Let me start with what is in the table: 7 crystals that contain zinc and their formation energy and maximum zone-centre phonon frequency without LO shift, each value from a SIESTA calculation with LDA.

| crystal | formation energy (eV/atom) | max. phonon at Γ, no LO shift (cm⁻¹) |
|---|---|---|
| ZnCdTe2 (P3m1) | −0.2436 | 187 |
| K2ZnCdAs2 (P-6m2) | −0.4076 | 246 |
| MgZnTe2 (P-4m2) | −0.5122 | 283 |
| HfZn3 (Cu3Au type) | −0.2069 | 212 |
| Zn2PI (P3m1) | −0.3079 | 365 |
| LiZnN (half-Heusler) | −0.6897 | 521 |
| ZnHgS2 (P-6m2) | −0.4153 | 304 |

There's a trend here: go to a higher formation energy and the maximum zone-centre phonon frequency without LO shift tends to be lower. One exception is Zn2PI against MgZnTe2: Zn2PI has the higher formation energy (−0.3079 eV/atom against −0.5122 eV/atom), yet its maximum zone-centre phonon frequency without LO shift is higher, 365 cm⁻¹ against 283 cm⁻¹. If we look down the maximum zone-centre phonon frequency without LO shift column, LiZnN has the highest maximum zone-centre phonon frequency without LO shift, 521 cm⁻¹, while ZnCdTe2 has the lowest maximum zone-centre phonon frequency without LO shift, 187 cm⁻¹.